We calculated the densities of states near the Fermi level of 16 crystals that contain carbon with LAK, using VASP 6.6.1, and collected the results in the table. The crystal structures were relaxed beforehand with another method, r2SCAN. The mean atomic mass is not a calculated result. It follows directly from the formula.

| crystal | structure | mean atomic mass (u) | DOS within 0.2 eV of the Fermi level (states/eV per atom) |
|---|---|---|---|
| NbMoSiC | R3m | 57 | 0.813 |
| ZrHfWC | P-6m2 | 116 | 0.773 |
| TiWSiC | R3m | 68 | 0.688 |
| Ti4CN | Cmmm | 36 | 0.496 |
| Ta2Nb3C2N3 | Amm2 | 71 | 0.492 |
| Ti2Ta2Nb2C3 | C2/m | 75 | 0.405 |
| Ta4CN2 | I4/mmm | 109 | 0.387 |
| Ta2Nb2VC5 | R3m | 66 | 0.369 |
| Nb4V2C3 | C2/m | 57 | 0.362 |
| TiWCN | R3m | 64 | 0.308 |
| HfTiNb2C4 | R3m | 58 | 0.270 |
| Zr2Ta3C5 | I4/mmm | 79 | 0.269 |
| Hf4CN3 | I4/mmm | 96 | 0.238 |
| GePb4C3 | Amm2 | 117 | 0.159 |
| Si4Ge4PbC | R3m | 62 | 0.127 |
| HfTiC2 | R-3m | 63 | 0.117 |

Among these crystals, HfTiC2 has the lowest density of states near the Fermi level (0.117 states/eV per atom) and NbMoSiC the highest (0.813 states/eV per atom). In this table, density of states near the Fermi level and mean atomic mass show no clear relation. The 3 crystals that contain tungsten have a mean density of states near the Fermi level of 0.590 states/eV per atom, the others one of 0.346 states/eV per atom. Compare Ti4CN and Ta2Nb3C2N3: the density of states near the Fermi level is almost equal (0.496 states/eV per atom against 0.492 states/eV per atom), while the mean atomic mass is 36 u against 71 u.